# Computed net spin moment per atom and degree of spin polarisation near the Fermi level of selected crystals that contain tellurium

I calculated the net spin moment per atom and degree of spin polarisation near the Fermi level for 6 crystals that contain tellurium with LDA, using SIESTA, and list the results below. I took the structures from an earlier relaxation at the PBE level. Unlike the other columns, the mean atomic mass is fixed by the formula.

| crystal | structure | net moment per atom (μB) | degree of spin polarisation (%) | mean atomic mass (u) |
|---|---|---|---|---|
| CrMoTe6 | Fm-3m | 0.26 | 25 | 114.19 |
| CrGeTe2 | Pnnm | 1.00 | 98 | 94.96 |
| MnCoTeSe | P3m1 | 1.01 | 39 | 80.11 |
| FeTe | NiAs type | 1.01 | 41 | 91.72 |
| MnZnTe2 | P-3m1 | 1.16 | 1 | 93.88 |
| MnCrTe2 | P4/mmm | 2.12 | 13 | 90.53 |

On the whole, the net spin moment per atom falls as the mean atomic mass rises, though not for every pair. The tendency does not hold for MnZnTe2 and MnCoTeSe. Although MnZnTe2 has the higher mean atomic mass, 93.88 u compared with 80.11 u, its net spin moment per atom of 1.16 μB is larger than the 1.01 μB of MnCoTeSe.